# Calculated outward shift of the neighbours and maximum shift of a host atom of titanium vacancies

The data set covers 7 titanium vacancies. For each of them it gives the outward shift of the neighbours and maximum shift of a host atom, calculated with SevenNet-0+D3(BJ) using SevenNet 0.13.0.

| crystal | crystal structure | defect | mean outward shift of neighbours (Å) | max. shift of a host atom (Å) |
|---|---|---|---|---|
| Rb4TiSe4 | P-43m | Ti vacancy, cell of 35 atoms | 0.658 | 0.756 |
| Mg2TiO4 | spinel | Ti vacancy, cell of 27 atoms | 0.328 | 0.341 |
| TiBrN | Pmmn | Ti vacancy, cell of 23 atoms | 0.169 | 0.275 |
| BaSrTi2O6 | P4mm | Ti vacancy (site 1 of 2), cell of 29 atoms | 0.139 | 0.300 |
| ZrHfTi2O8 | I-4m2 | Ti vacancy (site 2 of 2), cell of 35 atoms | 0.110 | 0.197 |
| KLaTi2O6 | Amm2 | Ti vacancy, cell of 29 atoms | 0.106 | 0.311 |
| TiGeO4 | Cmmm | Ti vacancy, cell of 23 atoms | 0.104 | 0.198 |

The largest outward shift of the neighbours in the table belongs to the Ti vacancy in Rb4TiSe4, at 0.658 Å, and the smallest to the Ti vacancy in TiGeO4, at 0.104 Å. On the whole, outward shift of the neighbours follows maximum shift of a host atom: where the maximum shift of a host atom is larger, the outward shift of the neighbours tends to be larger. For the Ti vacancy in KLaTi2O6 and the Ti vacancy in TiBrN the tendency is reversed: maximum shift of a host atom 0.311 Å against 0.275 Å, outward shift of the neighbours 0.106 Å against 0.169 Å, so the Ti vacancy in KLaTi2O6 has the larger maximum shift of a host atom but the smaller outward shift of the neighbours.